Calculated mean nearest-neighbour distance, formation energy and density for crystals of space group P4/mmm

Calculated mean nearest-neighbour distance, formation energy and density of 15 crystals of space group P4/mmm. Method PBE, program CP2K. Mean atomic mass comes from the formula alone.

```
crystal     mean nearest-neighbour distance (Å)  formation energy (eV/atom)  density (g/cm³)  mean atomic mass (u)
Ta2NbCo9                                  2.561                      −0.200           11.435                  82.1
CsGaRe2O6                                 2.004                      −1.263            8.136                  67.1
TiAlNi6                                   2.524                      −0.464            7.697                  53.4
BaCaHf2O6                                 2.225                      −3.358            7.373                  63.0
TiPbTeO2                                  2.383                      −1.249            7.215                  82.9
LuPb2AsSe6                                2.756                      −0.321            6.394                 113.8
Ba2TiSnO6                                 2.198                      −2.568            6.327                  53.7
CsRbAu2                                   3.702                      −0.253            6.318                 153.1
LiZr2BiO6                                 2.230                      −2.433            5.781                  49.4
LaNbSn2O6                                 2.270                      −1.713            5.650                  56.5
Sr2TiSnO6                                 2.153                      −2.582            5.490                  43.8
Ni3RuSi8                                  2.360                      −0.341            5.033                  41.8
SrCaCu2Se4                                2.648                      −0.938            4.843                  71.3
TiNbAl6                                   2.719                      −0.423            3.926                  37.8
NaLiH2                                    2.252                      −0.242            1.152                   8.0
```

Mostly, a crystal with a larger mean nearest-neighbour distance also has a higher formation energy. SrCaCu2Se4 and NaLiH2 go against this. SrCaCu2Se4 has the larger mean nearest-neighbour distance (2.648 Å against 2.252 Å) but a lower formation energy (−0.938 eV/atom against −0.242 eV/atom). The same holds for BaCaHf2O6 against CsGaRe2O6, where the mean nearest-neighbour distance is larger for BaCaHf2O6 (2.225 Å against 2.004 Å) while the formation energy is lower (−3.358 eV/atom against −1.263 eV/atom).

PBE usually gives volumes slightly larger than measured, and so densities slightly too low.